**Mean nearest-neighbour distance and density of states near the Fermi level for a set of crystals of four elements**

For this exercise I calculated the mean nearest-neighbour distance and density of states near the Fermi level of 17 crystals of four elements with LDA, running SIESTA 5.4.2, and collected the results in the table below. The formula alone fixes the mean atomic mass, so this column does not depend on the calculations.

```
crystal,structure,mean nearest-neighbour distance (Å),DOS within 0.2 eV of the Fermi level (states/eV per atom),mean atomic mass (u)
Zr2HfTiN4,Pmm2,2.188,0.344,58
TaNbSiC,R3m,2.294,0.654,78
HfSi4Ge2C3,Imm2,2.008,0.240,47
FeNiBP,Pm,2.033,0.593,39
TaAlMoC,P6_3mc,2.271,0.401,79
Ta2WMoN4,P3m1,2.159,0.293,87
ZrTi2NiSi4,Pmm2,2.467,0.650,45
WSnTe3Se,P3m1,2.803,0.366,127
LiAgGeN2,P-4m2,2.014,0.152,43
InNi3Au3Sn,Pmm2,2.495,0.816,125
ZrCdSeO2,P4/mmm,2.315,0.224,63
Sr2HfNbO6,P4/mmm,2.176,0.211,54
TiTaMoSi6,P2,2.516,0.332,55
VMoTeSe3,P3m1,2.536,0.486,85
BaCo2AsP,I4mm,2.407,0.905,72
TiNbCN,R3m,2.137,0.333,42
TiMoCN,R3m,2.101,0.383,42
```

- No crystal in the table has a mean nearest-neighbour distance above that of WSnTe3Se (2.803 Å) or below that of HfSi4Ge2C3 (2.008 Å).
- I see a tendency for mean atomic mass and mean nearest-neighbour distance to go up together, with some exceptions.
- Compare Ta2WMoN4 with ZrTi2NiSi4: with mean atomic mass values of 87 u and 45 u, the mean atomic mass of Ta2WMoN4 is higher. Its mean nearest-neighbour distance, however, is smaller, at 2.159 Å against 2.467 Å.
- TaAlMoC and TiTaMoSi6 do not follow the tendency either: TaAlMoC has the higher mean atomic mass (79 u against 55 u), yet its mean nearest-neighbour distance is smaller (2.271 Å against 2.516 Å).